For 11 crystals that contain sulfur, the table gives the bulk modulus and mean nearest-neighbour distance as calculated in GPAW 26.7.0 at the LDA level.

<table>
<tr><th>crystal</th><th>bulk modulus (GPa)</th><th>mean nearest-neighbour distance (Å)</th></tr>
<tr><td>LiAgS (Cmcm)</td><td>26.52</td><td>2.3697</td></tr>
<tr><td>CsBiS2 (R-3m)</td><td>45.75</td><td>2.9609</td></tr>
<tr><td>NbCu3S4 (P-43m)</td><td>51.23</td><td>2.2979</td></tr>
<tr><td>GeS (R3m)</td><td>60.39</td><td>2.5449</td></tr>
<tr><td>CdHgSeS (R3m)</td><td>62.24</td><td>2.5382</td></tr>
<tr><td>CdHgS2 (P-4m2)</td><td>67.88</td><td>2.4978</td></tr>
<tr><td>CdS (zinc blende)</td><td>68.97</td><td>2.4890</td></tr>
<tr><td>CdZnS2 (P-4m2)</td><td>77.25</td><td>2.3491</td></tr>
<tr><td>ZnS (zinc blende)</td><td>87.11</td><td>2.2900</td></tr>
<tr><td>AlGa2InS6 (R3)</td><td>100.36</td><td>2.3877</td></tr>
<tr><td>ZrSiS (P4/nmm)</td><td>149.10</td><td>2.5673</td></tr>
</table>

Of all entries, CsBiS2 has the largest mean nearest-neighbour distance (2.9609 Å) and ZnS the smallest mean nearest-neighbour distance (2.2900 Å). Sorting the rows by mean nearest-neighbour distance leaves the bulk modulus without any recognisable pattern. LiAgS and CdZnS2 have nearly the same mean nearest-neighbour distance, 2.3697 Å and 2.3491 Å, but clearly different bulk moduli: 26.52 GPa and 77.25 GPa.